## Crystals that contain boron: minimum direct gap and effective electron mass

The minimum direct gap and effective electron mass listed here for 11 crystals that contain boron are calculated values. We obtained them with PBEsol in Quantum ESPRESSO 7.5.

| crystal | minimum direct gap (eV) | electron mass (mₑ) |
|---|---|---|
| AlGaB2P4 (P-42m) | 0.605 | 0.32 |
| AlB3P4 (Cm) | 0.659 | 0.37 |
| Ga2B2PN3 (P3m1) | 0.804 | 0.28 |
| Al2BP3 (I-4m2) | 0.892 | 0.33 |
| AlB2PN2 (P3m1) | 1.138 | 0.40 |
| ScInBN3 (P3m1) | 1.498 | 0.38 |
| Ca2VBO6 (R3) | 2.913 | 4.59 |
| NaBO2 (P2_1/c) | 4.252 | 0.60 |
| Al5BN6 (R3) | 4.311 | 0.35 |
| Ba2MgB2O6 (R-3m) | 4.794 | 0.48 |
| BPO4 (P1) | 5.560 | 0.81 |

Of the crystals listed, BPO4 has the largest minimum direct gap (5.560 eV) and AlGaB2P4 the smallest (0.605 eV). Across the table, a larger effective electron mass tends to go with a larger minimum direct gap. AlB2PN2 and Al5BN6 are an example where the tendency fails: the effective electron mass of AlB2PN2 is larger (0.40 mₑ against 0.35 mₑ), and still its minimum direct gap, 1.138 eV, is smaller than the 4.311 eV found for Al5BN6.